## Calculated maximum shift of a host atom, outward shift of the neighbours and defect formation energy of germanium vacancies

For 13 germanium vacancies, the table reports the maximum shift of a host atom, outward shift of the neighbours and defect formation energy. All entries come from PBE calculations that we run in GPAW 26.7.0.

| crystal | crystal structure | defect | max. shift of a host atom (Å) | mean outward shift of neighbours (Å) | defect formation energy (eV) |
|---|---|---|---|---|---|
| SiGe3O8 | P2/m | Ge vacancy (site 1 of 2), cell of 47 atoms | 0.101 | 0.070 | 10.889 |
| SiGe5N8 | Pm | Ge vacancy (site 1 of 5), cell of 27 atoms | 0.285 | -0.012 | 8.676 |
| GeO2 | P4_2/mnm | Ge vacancy, cell of 23 atoms | 0.098 | 0.077 | 6.218 |
| Nb3Ge | Pm-3n | Ge vacancy, cell of 31 atoms | 0.025 | 0.023 | 4.353 |
| Si7Ge | I-42m | Ge vacancy, cell of 31 atoms | 0.102 | -0.073 | 3.386 |
| RuGeS | Pmn2_1 | Ge vacancy, cell of 23 atoms | 0.119 | 0.073 | 3.016 |
| SiGe5 | Imm2 | Ge vacancy (next to 2 Ge and 2 Si), cell of 29 atoms | 0.365 | -0.270 | 2.982 |
| SiGe15 | P3m1 | Ge vacancy (site 10 of 15), cell of 47 atoms | 0.376 | -0.363 | 2.236 |
| Ge7Sn | I-42m | Ge vacancy (site 3 of 3), cell of 31 atoms | 0.437 | -0.434 | 2.187 |
| Ge | P6_3/mmc | Ge vacancy (site 2 of 2), cell of 31 atoms | 0.403 | -0.147 | 2.166 |
| Ge2SeS | – | Ge vacancy (next to 2 S and 1 Se), sheet, cell of 31 atoms | 0.352 | 0.317 | 1.068 |
| Ge3As4 | P-43m | Ge vacancy, cell of 27 atoms | 0.940 | -0.722 | 0.632 |
| Ge5As3 | Pm-3m | Ge vacancy (next to 6 Ge), cell of 31 atoms | 0.151 | 0.151 | 0.567 |

The table spans outward shift of the neighbours values between -0.722 Å, for the Ge vacancy in Ge3As4, and 0.317 Å, for the Ge vacancy in Ge2SeS. A larger outward shift of the neighbours mostly goes with a smaller maximum shift of a host atom in this set. The trend does not hold for the Ge vacancy in Ge2SeS and the Ge vacancy in Nb3Ge. Although the outward shift of the neighbours of the Ge vacancy in Ge2SeS is larger (0.317 Å against 0.023 Å), its maximum shift of a host atom is larger (0.352 Å against 0.025 Å). The defects here are neutral. Their energies assume that atoms are exchanged with the pure elements.